Calculated maximum shift of a host atom and outward shift of the neighbours of molybdenum vacancies in crystals that contain sulfur

Below, 9 molybdenum vacancies in crystals that contain sulfur are listed together with their maximum shift of a host atom and outward shift of the neighbours. All values were computed in tblite with GFN1-xTB.

```
crystal,crystal structure,defect,max. shift of a host atom (Å),mean outward shift of neighbours (Å)
WMoSe2S2,P-6m2,"Mo vacancy, −1.5% biaxial strain in the (0001) plane, cell of 23 atoms",0.23,-0.19
WMoSe3S,P3m1,"Mo vacancy, −2% biaxial strain in the (0001) plane, cell of 23 atoms",0.23,-0.18
Mo2Se3S,P3m1,"Mo vacancy (next to 6 Se), −1% biaxial strain in the (0001) plane, cell of 23 atoms",0.30,-0.16
WMoSeS3,P3m1,"Mo vacancy (next to 3 S and 3 Se), cell of 35 atoms",0.21,-0.07
W2Mo2Se7S,Cm,"Mo vacancy (site 1 of 2), cell of 23 atoms",0.67,-0.02
NbMoS4,P-6m2,"Mo vacancy, cell of 23 atoms",0.11,0.01
W2MoS6,–,"Mo vacancy, sheet, cell of 35 atoms",0.10,0.03
WMoS4,–,"Mo vacancy, sheet, cell of 35 atoms",0.10,0.03
NbWMo2S8,P3m1,"Mo vacancy (site 1 of 2), cell of 35 atoms",0.10,0.04
```

Maximum shift of a host atom and outward shift of the neighbours are negatively correlated in this set: crystals whose maximum shift of a host atom is larger mostly have a smaller outward shift of the neighbours. The trend does not hold for the Mo vacancy in W2Mo2Se7S and the Mo vacancy in WMoSe2S2. Although the maximum shift of a host atom of the Mo vacancy in W2Mo2Se7S, 0.67 Å, is larger than that of the Mo vacancy in WMoSe2S2, 0.23 Å, the outward shift of the neighbours of the Mo vacancy in W2Mo2Se7S (−0.02 Å) is larger than that of the Mo vacancy in WMoSe2S2 (−0.19 Å).